## Crystals that contain tellurium: band gaps

For 8 crystals that contain tellurium I ran LDA (VWN) calculations in FLEUR to get the band gaps. The values are in the table. All geometries come from an earlier relaxation with rev-vdW-DF2. Mean atomic masses follow from the formulas alone.

| crystal | structure | mean atomic mass (u) | band gap (eV) |
|---|---|---|---|
| WMoTeSe3 | P3m1 | 107.38 | 0.716 |
| WMoTe2SeS | P3m1 | 107.67 | 0.497 |
| Mo4Te7Se | P3m1 | 113.00 | 0.453 |
| WTeS | Cm | 114.50 | 0.847 |
| Y2GeSb2Te7 | P3m1 | 115.60 | 0.527 |
| WMoTe3Se | P-3m1 | 123.59 | 0.334 |
| Pt3Te2Se4 | P3m1 | 128.48 | 0.000 |
| PtWTe4 | P2/m | 148.22 | 0.000 |

Crystals with a higher mean atomic mass mostly have a smaller band gap, though not in every case. One exception is WTeS: its mean atomic mass is higher than that of WMoTe2SeS (114.50 u against 107.67 u), yet its band gap is larger (0.847 eV against 0.497 eV). Similar mean atomic mass, different band gap: Mo4Te7Se has 113.00 u and 0.453 eV, WTeS has 114.50 u and 0.847 eV.